The rows hold 10 crystals of space group Fmm2 that contain chlorine. Their lattice parameter c and lattice parameter b are calculated values, obtained with r2SCAN in VASP.

| crystal | c (Å) | b (Å) |
|---|---|---|
| Cs2Pb2Br5Cl | 11.62 | 12.00 |
| Cs2TeI3Cl3 | 11.60 | 11.25 |
| Cs2AgAuBr3Cl3 | 11.43 | 10.73 |
| LuYCl3F3 | 9.54 | 10.46 |
| Cs2Tl2Br3Cl3 | 11.45 | 11.67 |
| Cs2SiCl3F3 | 9.92 | 10.03 |
| K2WBr3Cl3 | 10.22 | 10.39 |
| Rb2KAsCl3F3 | 10.33 | 10.99 |
| Cs2AgAuBr5Cl | 10.68 | 11.64 |
| Cs2PtCl3F3 | 9.86 | 10.37 |

At the top for lattice parameter c stands Cs2Pb2Br5Cl, with 11.62 Å. At the bottom stands LuYCl3F3, with 9.54 Å. Lattice parameter b and lattice parameter c go together, as a rule. A larger lattice parameter b mostly comes with a larger lattice parameter c. LuYCl3F3 breaks the tendency. With 10.46 Å, its lattice parameter b is larger than the 10.03 Å of Cs2SiCl3F3. Its lattice parameter c of 9.54 Å is smaller than the 9.92 Å of Cs2SiCl3F3. Of the crystals, 4 contain fluorine. Their mean lattice parameter c is 9.91 Å, against 11.17 Å for the others.